**Calculated volume per atom and Young's modulus of crystals with the zinc-blende structure that contain oxygen**

The volume per atom and Young's modulus of 7 crystals with the zinc-blende structure that contain oxygen are given in the table below. None of these values is measured: each was calculated with PBEsol in VASP 6.6.1.

| crystal | volume per atom (Å³) | Young's modulus (GPa) |
|---|---|---|
| BaO | 25.1 | 28 |
| SrO | 21.4 | 40 |
| MgO | 11.9 | 122 |
| ZnO | 11.8 | 107 |
| CuO | 11.1 | 55 |
| NiO | 10.6 | 61 |
| BeO | 6.9 | 373 |

Broadly speaking, the Young's modulus falls as the volume per atom rises, though there are some exceptions. One exception concerns MgO and CuO. The volume per atom is larger for MgO (11.9 Å³) than for CuO (11.1 Å³), while the Young's modulus of MgO, at 122 GPa, is higher than that of CuO, at 55 GPa. Looking at the volume per atom, the two ends of the range are BaO at 25.1 Å³ and BeO at 6.9 Å³.